Crystals that contain oxygen: minimum direct gaps

Calculations with LDA, run in Quantum ESPRESSO, supply the minimum direct gaps of the 7 crystals that contain oxygen in the table. We take the geometries from an earlier relaxation with PBE. Unlike the other columns, the mean atomic mass needs no calculation, since the formula fixes it.

| crystal | mean atomic mass (u) | minimum direct gap (eV) |
|---|---|---|
| MgZnO2 (P3m1) | 30 | 1.67 |
| ScBO3 (R-3c) | 21 | 4.04 |
| Na2GaCoO4 (P-3m1) | 30 | 1.04 |
| SrHfO3 (I4/mcm) | 63 | 4.07 |
| KLiTa2O6 (Pmm2) | 50 | 2.20 |
| Hf8O13 (R-3) | 78 | 0.92 |
| Hf3TiO8 (C2/m) | 59 | 2.42 |

At the top of the range in minimum direct gap stands SrHfO3 with 4.07 eV. At the bottom stands Hf8O13 with 0.92 eV. The minimum direct gap and the mean atomic mass show no clear relation in this table. For ScBO3 the minimum direct gap is 4.04 eV and for SrHfO3 it is 4.07 eV, almost the same, but the mean atomic mass reaches 21 u and 63 u respectively.